All values in the table come from PBEsol calculations in VASP 6.6.1, and they cover the static permittivity, electronic permittivity and volume per atom of 12 crystals of space group R-3. Calculations of this kind don't show whether all of these crystals can actually be made, and some of them exist only on paper.

```
crystal,static relative permittivity,electronic relative permittivity,volume per atom (Å³)
NaAsF6,4,1.88,12.70
NaLiN2O6,6,2.49,10.80
ZnCdC2O6,10,3.45,10.36
SrSnO3,11,3.86,14.70
AlGaO3,12,3.77,9.14
Ga2O3,15,4.19,10.20
LuSbO3,20,5.26,14.45
LaMg2TaO6,37,4.34,12.77
La2HfPbO6,38,5.23,15.89
La2ZrPbO6,41,5.32,16.12
La2TiPbO6,77,6.37,14.73
Sr2TaBiO6,122,5.53,14.71
```

- The highest electronic permittivity belongs to La2TiPbO6 (6.37), while NaAsF6 has the lowest (1.88).
- Crystals with a higher static permittivity mostly have a higher electronic permittivity as well, though not in every case.
- Compare AlGaO3 with SrSnO3. The static permittivity of AlGaO3 is higher (12 against 11), and still its electronic permittivity of 3.77 is lower than that of SrSnO3, which is 3.86.
- Each step down the group in La2TiPbO6 6.37, La2ZrPbO6 5.32, La2HfPbO6 5.23 gives a lower value of the electronic permittivity.
- On average, the electronic permittivity is 5.64 for the 3 crystals that contain lead and 3.86 for the others.